### Crystals that contain germanium: density and mean nearest-neighbour distance

Below are density and mean nearest-neighbour distance for 12 crystals that contain germanium. The values were computed with PET-MAD-S 1.6+D3(BJ), using UPET 0.3.1. Mean atomic mass is fixed by the formula and is not a calculated quantity.

| crystal | structure | mean atomic mass (u) | density (g/cm³) | mean nearest-neighbour distance (Å) |
|---|---|---|---|---|
| Ru4Ge3Pb | R3 | 103.7 | 11.2 | 2.4797 |
| Ti3Pt3SiGe2 | C222 | 100.2 | 9.8 | 2.5366 |
| HfGeO4 | I-4m2 | 52.5 | 7.2 | 1.9189 |
| GeSnO4 | Pnc2 | 42.6 | 6.8 | 1.8868 |
| Zn2GePbAs4 | C2 | 88.8 | 6.1 | 2.4659 |
| GeC | wurtzite | 42.3 | 6.0 | 1.9687 |
| HfGeN2O | Cc | 59.0 | 5.8 | 1.8178 |
| Ge2Sn | P-6m2 | 88.0 | 5.5 | 2.5275 |
| In2SiGeO7 | Cm | 40.2 | 5.4 | 1.7523 |
| Ge3N4 | P31c | 39.1 | 5.3 | 1.8270 |
| BaScGeH | P-6m2 | 64.0 | 4.7 | 2.5343 |
| GeSiC2 | Cm | 31.2 | 4.7 | 1.9025 |

Mean nearest-neighbour distance ranges from 1.7523 Å for In2SiGeO7 to 2.5366 Å for Ti3Pt3SiGe2. Mean nearest-neighbour distance and mean atomic mass tend to rise together: where mean nearest-neighbour distance is larger, mean atomic mass is mostly higher. The tendency does not hold for GeC and HfGeN2O. Although the mean nearest-neighbour distance of GeC (1.9687 Å) is larger than that of HfGeN2O (1.8178 Å), its mean atomic mass (42.3 u) is lower than that of HfGeN2O (59.0 u).